**Surface energy and work function of films that contain iridium**

The surface energy and work function of 15 films that contain iridium follow. They were calculated with SIESTA 5.4.2, using PBE.

| crystal | crystal structure | film | surface energy (J/m²) | work function (eV) |
|---|---|---|---|---|
| IrTe2(11-20) | CdI2 type | 9.8 Å | 0.88 | 4.8 |
| LaNiIrAs2(100) | P4/nmm | 4.4 Å | 1.02 | 3.6 |
| PtIrO4(100) | Cmmm | 9.7 Å | 1.02 | 6.5 |
| Ir2SiGe(100) | P2_1 | 9.7 Å | 1.10 | 4.6 |
| LaIrSi3(100) | I4mm | 6.4 Å | 1.31 | 3.8 |
| CoIrSiGe(100) | P2_1 | 4.7 Å | 1.32 | 4.5 |
| NiIrGe2(100) | Pmn2_1 | 7.3 Å | 1.68 | 4.5 |
| IrO2(100) | rutile | 9.1 Å | 2.11 | 6.0 |
| Ir2P(111) | antifluorite | 6.5 Å | 2.13 | 4.4 |
| Pt2Ir(001) | Immm | 12.5 Å | 2.22 | 5.2 |
| MnIrSi(010) | Pnma | 5.8 Å | 2.30 | 4.5 |
| CoIrSi2(100) | P2_1 | 9.2 Å | 2.35 | 4.6 |
| CoIr(10-10) | NiAs type | 4.6 Å | 2.67 | 4.9 |
| NiIr(110) | P4/mmm | 7.5 Å | 2.98 | 4.8 |
| IrMo(110) | Pmma | 7.1 Å | 3.39 | 4.1 |

The highest surface energy belongs to IrMo(110), at 3.39 J/m². The lowest surface energy belongs to IrTe2(11-20), at 0.88 J/m². There is no clear link between the surface energy and the work function in these data.